The table below lists the elastic constant C44 and elastic constant C11 of 17 crystals of three elements, as calculated with PET-OMat-S in UPET.

| crystal | C44 (GPa) | C11 (GPa) |
|---|---|---|
| ScGaN2 (P4/mmm) | 141 | 406.9 |
| Al2NiRu (P4/mmm) | 105 | 265.6 |
| MnZnBe4 (F-43m) | 101 | 226.3 |
| Ti3TaCo8 (R3m) | 92 | 328.7 |
| Hf2VN3 (I4/mmm) | 86 | 447.9 |
| TaNb2W5 (I4/mmm) | 74 | 382.0 |
| NbAlC2 (P6_3mc) | 65 | 270.5 |
| HfCrC (P3m1) | 41 | 308.3 |
| ScInCu (P6_3/mmc) | 35 | 152.9 |
| Ca3Se2S (P-6m2) | 27 | 88.5 |
| Nb2SiC (R-3m) | 26 | 250.6 |
| NaGaS2 (I-42d) | 23 | 70.8 |
| MgTiSe3 (R-3) | 22 | 94.3 |
| AlAgTe2 (P-4m2) | 21 | 69.2 |
| CaCoF6 (R-3m) | 14 | 24.5 |
| BaMnF6 (Fm-3m) | 4 | 106.4 |
| ScTaV4 (F-43m) | 2 | 25.1 |

The elastic constant C11 ranged from 24.5 GPa for CaCoF6 to 447.9 GPa for Hf2VN3. The table showed a tendency for the elastic constant C11 to be higher in crystals where the elastic constant C44 was higher. This tendency did not hold for Al2NiRu and TaNb2W5. Although Al2NiRu had the higher elastic constant C44 (105 GPa against 74 GPa), its elastic constant C11 of 265.6 GPa was lower than the 382.0 GPa of TaNb2W5.